Table of formation energy and lattice parameter a for crystals of space group P-43m that contain selenium

Each of the 12 crystals of space group P-43m that contain selenium in the table was calculated with r2SCAN in the unnamed plane-wave code, and the rows give the resulting formation energy and lattice parameter a.

```
crystal,formation energy (eV/atom),a (Å)
Cs3KNa4Se4,-1.110,7.7207
Y4Sb2Se3,-1.222,6.8951
HgPb3Se4,-0.359,6.6804
Hg4Te3Se,-0.204,6.4782
Hg3PbSe4,-0.271,6.3491
Hg4TeSe3,-0.232,6.2833
ZnHg3Se4,-0.390,6.0513
ZnCd3Se4,-0.774,6.0150
Mg3ZnSe4,-1.300,5.8781
NbCu3Se4,-0.610,5.6626
Cu3AsSe4,-0.188,5.5564
ZnBe3Se4,-0.891,5.2942
```

No crystal here exceeds Cu3AsSe4 in formation energy, which reaches -0.188 eV/atom, and none falls below Mg3ZnSe4, which comes to -1.300 eV/atom. Between the formation energy and the lattice parameter a, no consistent trend can be seen here. The 5 crystals that contain mercury have a mean formation energy of -0.291 eV/atom, the others one of -0.871 eV/atom.